**Table of work function and density of states near the Fermi level for films that contain tin**

We calculated the work function and density of states near the Fermi level of 6 films that contain tin with r2SCAN in VASP. The results are collected in the table below. All structures had first been relaxed with LDA. The properties were then calculated with another method.

```
crystal         crystal structure    film  work function (eV)  DOS within 0.2 eV of the Fermi level (states/eV per atom)
Ni3Sn2Sb2(110)               C2/m  11.3 Å                 4.5                                                       0.32
NiSnSb2(11-20)                R3m   8.3 Å                 4.5                                                       0.47
CuSn(10-10)             NiAs type   7.1 Å                 4.3                                                       0.47
RhSn(001)                   P2_13  10.2 Å                 4.4                                                       0.49
Si2Sn(110)               I4_1/amd   5.2 Å                 4.3                                                       0.53
Sc2Ni2Sn(100)              P4/mbm   3.5 Å                 3.2                                                       0.55
```

As a rule of thumb for this table, the higher the density of states near the Fermi level, the smaller the work function. Not every pair of crystals follows it. Compare RhSn(001) and CuSn(10-10). RhSn(001) has the higher density of states near the Fermi level, 0.49 states/eV per atom against 0.47 states/eV per atom. Its work function, however, is larger: 4.4 eV against 4.3 eV.